Below are volume per atom, maximum atomic spin moment and degree of spin polarisation near the Fermi level of 6 crystals that contain rhenium. They come from PBEsol calculations run in Quantum ESPRESSO 7.5. The mean atomic mass comes directly from the formula, not from the calculations.

| crystal | structure | volume per atom (Å³) | max. spin moment of an atom (μB) | mean atomic mass (u) | degree of spin polarisation (%) |
|---|---|---|---|---|---|
| Li4ReO4 | I4/m | 9.72 | 0.1 | 30.9 | 10 |
| Ba2TiReO6 | Fm-3m | 12.62 | 0.2 | 60.5 | 11 |
| Ba2MgReO6 | Fm-3m | 12.99 | 0.3 | 58.1 | 44 |
| Co3Pt2Re3 | P-6m2 | 13.11 | 1.0 | 140.7 | 16 |
| GaCoRe2 | Heusler | 13.13 | 1.0 | 125.3 | 48 |
| MnAl2ReSn2 | P-4m2 | 17.86 | 2.7 | 88.8 | 31 |

Sorting by the volume per atom roughly sorts the crystals by the maximum atomic spin moment as well, in the same direction. For the volume per atom, Li4ReO4 marks the low end of the table and MnAl2ReSn2 the high end. For the 3 crystals that contain oxygen, the mean volume per atom is 11.78 Å³. For the rest it is 14.70 Å³.